In this section we compare 14 crystals that contain indium. With PBEsol+D3(BJ) in SIESTA, we calculate their band gap and effective electron mass, which the table lists. The calculations use crystal structures that we relax beforehand with PBEsol.

```
crystal            band gap (eV)  electron mass (mₑ)
AlGa2InAs4 (Pm)             0.31               0.034
Al2GaIn2As5 (R3m)           0.33               0.037
AlGaInAs3 (P1)              0.71               0.048
AlInAs2 (P-4m2)             0.75               0.059
Al3GaInAs5 (Imm2)           1.02               0.079
Al3Ga2InAs6 (P1)            1.08               0.072
AlIn4P5 (Cm)                1.16               0.093
AlGa2InP4 (Pm)              1.24               0.158
AlGa6InN8 (Cm)              1.58               0.165
AlInB6N8 (Cm)               1.86               0.584
AlGaIn2O6 (R3)              2.10               0.226
In2SiGeO7 (Cm)              2.38               0.290
Al5InN6 (Cm)                2.61               0.311
Mg2Al3InO8 (Cm)             2.95               0.338
```

The band gap and the effective electron mass mostly rise together: a larger band gap usually comes with a larger effective electron mass. Compared with AlInB6N8, In2SiGeO7 goes against the trend. It has a larger band gap, 2.38 eV instead of 1.86 eV, and still its effective electron mass of 0.290 mₑ is smaller than the 0.584 mₑ of AlInB6N8.

The band gaps here come from PBEsol+D3(BJ), which usually underestimates them relative to measurement.